Calculated density and Young's modulus of crystals that contain cobalt

Here we look at 8 crystals that contain cobalt. For each one, PET-OMat-S calculations in UPET gave the density and Young's modulus shown in the table.

```
crystal                density (g/cm³)  Young's modulus (GPa)
MnFe2CoB2 (Cm)                     7.6                  303.1
CdCo2Sb2P6O24 (R-3)                3.8                  108.5
Al6CoNi3 (P3m1)                    4.8                  201.3
CoNi2Cu (P3m1)                     9.0                  199.6
Mg2CoNi4RhC2 (I4/mmm)              6.8                  198.2
In2Co3Pd3Sb2 (Pmm2)                9.1                   84.4
TaAlCoPt (P4mm)                   13.6                  258.4
CoPb2 (I4/mcm)                    12.0                   58.5
```

Knowing the density of a crystal here tells you little about its Young's modulus. CoNi2Cu and In2Co3Pd3Sb2 have nearly the same density (9.0 g/cm³ and 9.1 g/cm³), but their Young's modulus differs clearly: 199.6 GPa against 84.4 GPa.